Computed maximum shift of a host atom and outward shift of the neighbours of selected point defects in crystals that contain phosphorus

The table lists the maximum shift of a host atom and outward shift of the neighbours of 10 point defects in crystals that contain phosphorus, calculated with PBEsol in VASP.

| crystal | crystal structure | defect | max. shift of a host atom (Å) | mean outward shift of neighbours (Å) |
|---|---|---|---|---|
| K4ZnP2 | R-3m | Zn vacancy, cell of 27 atoms | 1.95 | -1.1 |
| AlTlAsP | P3m1 | Tl vacancy, cell of 35 atoms | 0.69 | -0.5 |
| Al5GaSb2P4 | Cm | P vacancy (site 2 of 4), cell of 23 atoms | 0.61 | 0.0 |
| AlIn4P5 | R3m | P vacancy (site 3 of 5), cell of 29 atoms | 0.42 | -0.3 |
| AlGa3AsP3 | R3m | Ga vacancy, cell of 31 atoms | 0.37 | -0.2 |
| Al2GaP3 | P3m1 | P vacancy (next to 1 Al and 3 Ga), cell of 23 atoms | 0.36 | -0.1 |
| InCuSn2P4 | I-4 | Sn-on-Cu antisite, cell of 32 atoms | 0.31 | 0.3 |
| GaIn3P4 | Cm | In-on-Ga antisite, cell of 32 atoms | 0.15 | 0.1 |
| Al3Ga2In2P7 | I-4m2 | In-on-Ga antisite, cell of 28 atoms | 0.14 | 0.1 |
| AlP | Imm2 | P-on-Al antisite, −1% biaxial strain in the (110) plane, cell of 32 atoms | 0.06 | 0.0 |

The outward shift of the neighbours is largest for the Sn-on-Cu antisite in InCuSn2P4, with 0.3 Å, and smallest for the Zn vacancy in K4ZnP2, with -1.1 Å. Crystals with a larger maximum shift of a host atom tend to have a smaller outward shift of the neighbours, though not without exceptions. The tendency does not hold for the Sn-on-Cu antisite in InCuSn2P4 compared with the P-on-Al antisite in AlP. With maximum shift of a host atom values of 0.31 Å and 0.06 Å, their outward shifts of the neighbours are 0.3 Å and 0.0 Å, so the outward shift of the neighbours of the Sn-on-Cu antisite in InCuSn2P4 is larger. The tendency is also broken by the P vacancy in Al5GaSb2P4 and the Ga vacancy in AlGa3AsP3: the maximum shift of a host atom is larger for the P vacancy in Al5GaSb2P4 (0.61 Å) than for the Ga vacancy in AlGa3AsP3 (0.37 Å), yet the outward shift of the neighbours of the P vacancy in Al5GaSb2P4, 0.0 Å, is larger than the -0.2 Å found for the Ga vacancy in AlGa3AsP3. The 4 crystals that contain indium have a mean outward shift of the neighbours of 0.1 Å, the others one of -0.3 Å.